**Table of work function, mean nearest-neighbour distance and density of states near the Fermi level: films with (001) faces that contain platinum**

For 13 films with (001) faces that contain platinum, the following table gives the work function, mean nearest-neighbour distance and density of states near the Fermi level. All values were calculated with PBE, using CP2K 2026.2.

| crystal | crystal structure | film | work function (eV) | mean nearest-neighbour distance (Å) | DOS within 0.2 eV of the Fermi level (states/eV per atom) |
|---|---|---|---|---|---|
| PtSi(001) | Pnma | 8.9 Å | 4.8 | 2.42 | 0.39 |
| Ni4PtSi5(001) | – | 11 Å, Pt at the surface | 4.9 | 2.37 | 0.41 |
| CoNi2PtSi2Ge2(001) | – | 9 Å, Pt at the surface | 4.7 | 2.37 | 0.47 |
| CoNi2PtSi4(001) | P2_1/m | 7.7 Å | 5.2 | 2.33 | 0.47 |
| PtGe(001) | Pnma | 9.1 Å | 4.7 | 2.52 | 0.47 |
| PtSn4(001) | Ccce | 6.5 Å | 4.1 | 2.69 | 0.53 |
| CoPtSi2(001) | P2_1 | 9.4 Å | 5.1 | 2.35 | 0.61 |
| TiAl3Pt(001) | – | 10 Å, Pt at the surface | 4.9 | 2.62 | 0.75 |
| Pt2Mo(001) | Immm | 8.4 Å | 5.4 | 2.73 | 0.94 |
| VNiPt(001) | – | 8 Å, Pt at the surface | 5.1 | 2.49 | 1.12 |
| NbPt2(001) | Immm | 8.5 Å | 5.2 | 2.80 | 1.14 |
| VPt2(001) | Immm | 12.6 Å | 5.2 | 2.71 | 1.17 |
| Pt(001) | fcc | 9.9 Å | 5.6 | 2.78 | 1.88 |

- Crystals with a larger work function mostly have a higher density of states near the Fermi level as well.
- Not every pair fits, however. For Ni4PtSi5(001) and PtSn4(001) the work function is 4.9 eV and 4.1 eV, and the density of states near the Fermi level is 0.41 states/eV per atom and 0.53 states/eV per atom, so the larger work function here goes with the lower density of states near the Fermi level.
- Of all the crystals listed, Pt(001) has the largest work function (5.6 eV) and PtSn4(001) the smallest (4.1 eV).